**Calculated elastic constant C33 and density of crystals of space group R-3m that contain oxygen**

Each of the 14 crystals of space group R-3m that contain oxygen below appears with its elastic constant C33 and density, computed with MACE-MPA-0 in MACE.

| crystal | C33 (GPa) | density (g/cm³) |
|---|---|---|
| ScAl3Cd2O8 | 342.38 | 4.99 |
| Sc4Cu3AgO8 | 319.86 | 4.69 |
| ScAl2CNO | 306.44 | 3.46 |
| CdNiO2 | 305.24 | 7.38 |
| ZrGeO4 | 255.40 | 6.06 |
| AuPO2 | 241.70 | 8.04 |
| Zn2GaIn3O8 | 239.63 | 6.33 |
| Ca3Zn2O5 | 237.09 | 4.43 |
| Ti3Cd2O8 | 176.03 | 4.78 |
| Li2Mn3CdO8 | 128.45 | 4.20 |
| Cu3AgO2 | 77.15 | 6.29 |
| NaAg7O4 | 67.54 | 6.11 |
| InCu3O2 | 43.29 | 5.84 |
| RbKCu2O3 | 17.37 | 2.78 |

Sorting the entries by density gives no recognizable pattern in the elastic constant C33. Averaged over the 3 crystals that contain scandium, the density is 4.38 g/cm³, compared with 5.66 g/cm³ for the rest.

Calculations of this kind do not show whether all of these crystals can be made. Some of them exist only on paper.